Calculated formation energy, lattice parameter a, band gap and density of crystals of space group P-43m

Using SIESTA with PBEsol+D3(BJ), the formation energy, lattice parameter a, band gap and density were calculated for 11 crystals of space group P-43m, and the table below gives the values.

| crystal | formation energy (eV/atom) | a (Å) | band gap (eV) | density (g/cm³) |
|---|---|---|---|---|
| Li3SbO4 | -1.36 | 5.340 | 3.321 | 2.3 |
| Li4SO | -1.41 | 4.647 | 2.708 | 1.3 |
| Si3SnC4 | 0.06 | 4.517 | 1.663 | 4.5 |
| SiSn3C4 | 0.57 | 4.858 | 1.651 | 6.3 |
| AlGa3P4 | -0.39 | 5.426 | 1.486 | 3.7 |
| Al3GaP4 | -0.46 | 5.439 | 1.463 | 2.8 |
| Cs4SeS4 | -0.99 | 6.795 | 1.400 | 3.9 |
| Au4SO | 0.25 | 4.898 | 1.298 | 11.8 |
| Zn4Te3Se | -0.22 | 5.961 | 1.246 | 5.7 |
| GaIn3P4 | -0.18 | 5.751 | 0.983 | 4.7 |
| Ga3AlAs4 | -0.31 | 5.652 | 0.966 | 4.9 |

The lattice parameter a spans from 4.517 Å for Si3SnC4 up to 6.795 Å for Cs4SeS4. On the whole, a larger lattice parameter a goes with a smaller band gap in this table. Cs4SeS4 and Ga3AlAs4 run against this tendency: the lattice parameter a of Cs4SeS4 is larger (6.795 Å against 5.652 Å), yet its band gap is larger (1.400 eV against 0.966 eV). Averaged over the 3 crystals that contain oxygen, the lattice parameter a is 4.962 Å. For the remaining crystals the mean is 5.550 Å. Close in lattice parameter a (5.340 Å and 5.426 Å), the crystals Li3SbO4 and AlGa3P4 are far apart in band gap, at 3.321 eV and 1.486 eV.